For 15 crystals of four elements, the table gives the minimum direct gaps as calculated with PBEsol in VASP. Structural relaxation had been carried out separately, with LDA. Only the mean atomic mass is taken directly from the formula.

```
crystal            minimum direct gap (eV)  mean atomic mass (u)
NaAg2PS4 (I-42m)                       2.1                  49.7
Al2InBP4 (R3m)                         0.3                  37.9
Cd2GeSnO6 (R3)                         1.6                  51.2
SrCaPb2O6 (I-42m)                      0.3                  63.8
Sr2HfSnO6 (I4/m)                       4.5                  56.8
La2GaBO6 (Fm-3m)                       3.2                  45.4
K2WSnF12 (Cmmm)                        2.2                  38.0
SrCaHf2O6 (I-42m)                      4.2                  58.1
Y2BrNF2 (P-6m2)                        2.5                  51.6
SrTiSeO2 (Pmm2)                        1.1                  49.3
LaYSc2O6 (Cm)                          3.4                  41.4
La2GaInO6 (R-3)                        3.7                  55.8
SiGe2SnO8 (C2/m)                       2.2                  35.0
Al2InBAs4 (Pm)                         0.5                  59.9
Zn2GeSnO6 (R3)                         2.1                  41.8
```

A mean minimum direct gap of 3.4 eV holds for the 3 crystals that contain lanthanum, and one of 2.0 eV for the others. No evident pattern links the minimum direct gap to the mean atomic mass among these crystals.

Calculations of this kind do not show whether all of these crystals can be made, and some exist only on paper.